This table gives calculated band gaps for 6 crystals of the CdI2 type. The method is PBE+D3, and the calculations were done in Quantum ESPRESSO 7.5. The structures come from an earlier relaxation with PBE+D3(BJ). The mean atomic mass is not a calculated result. It follows from the chemical formula.

| crystal | band gap (eV) | mean atomic mass (u) |
|---|---|---|
| CdCl2 | 3.52 | 61 |
| SnO2 | 1.80 | 50 |
| SiS2 | 1.34 | 31 |
| SnS2 | 1.21 | 61 |
| SnSe2 | 0.32 | 92 |
| CuCl2 | 0.00 | 45 |

At one end of the band gap column stands CdCl2 with 3.52 eV. At the other end stands CuCl2 with 0.00 eV. Between the mean atomic mass and the band gap, this table shows no clear connection. Replacing one element by the next one down its group lowers the band gap each time: SnO2 1.80 eV, SnS2 1.21 eV, SnSe2 0.32 eV.